Calculations with PBEsol in Quantum ESPRESSO provided the minimum direct gap, density, bulk modulus and Debye temperature of the 10 crystals of space group Immm collected in the following table.

```
crystal   minimum direct gap (eV)  density (g/cm³)  bulk modulus (GPa)  elastic Debye temperature (K)
Ca2MgSe3                     2.46             4.00                  55                          341.3
YIn2N3                       0.65             7.60                 172                          497.9
GaIn2N3                      0.40             8.15                 188                          536.2
Y2InN3                       1.56             6.73                 169                          525.6
Sc2InN3                      1.59             5.88                 197                          674.6
Hf3SiO8                      2.76             8.59                 228                          521.9
Sc2AlN3                      1.54             4.28                 222                          924.7
Ba5Se4S                      1.92             4.97                  41                          220.5
NaO                          2.14             2.45                  48                          450.3
Sc2GaN3                      1.67             5.25                 213                          743.9
```

The table shows a tendency for the Debye temperature to increase along with the bulk modulus, such that crystals with a higher bulk modulus mostly have a higher Debye temperature. A counterexample is provided by Hf3SiO8 and Sc2InN3. With a bulk modulus of 228 GPa, Hf3SiO8 exceeds the 197 GPa of Sc2InN3 in this respect, yet its Debye temperature is lower: 521.9 K, as opposed to 674.6 K for Sc2InN3. Among the crystals in the table, 3 contain scandium. Their mean Debye temperature is 781.1 K, compared with 442.0 K for the remainder. The series Sc2AlN3 924.7 K, Sc2GaN3 743.9 K, Sc2InN3 674.6 K, in which one element is exchanged for heavier members of its group, shows a Debye temperature that decreases at each step.